Calculated net spin moments per atom of crystals that contain oxygen

The net spin moments per atom of the 9 crystals that contain oxygen in the following table are calculated values, obtained with PBE as implemented in GPAW 26.7.0. The mean atomic mass is fixed by the formula of each crystal and is therefore not a calculated quantity.

```
crystal           structure  net moment per atom (μB)  mean atomic mass (u)
MnZnO2               Pmc2_1                     1.246                  38.1
V2O3                   Ia-3                     0.800                  30.0
ScFe3O6                  R3                     0.500                  30.8
RuPbO3     cubic perovskite                     0.360                  71.3
TaV3O8                 Cmmm                     0.333                  38.5
GaInCuO4                R3m                     0.142                  44.6
ZrFe2PbO6                R3                     0.000                  50.6
TiFe2PbO6                R3                     0.000                  46.3
LaFe2BiO6                R3                     0.000                  55.6
```

In general, a larger net spin moment per atom goes along with a lower mean atomic mass in this set. This is not without exceptions. RuPbO3, whose net spin moment per atom of 0.360 μB is larger than that of TiFe2PbO6 (0.000 μB), has a mean atomic mass of 71.3 u, which is higher than the 46.3 u of TiFe2PbO6.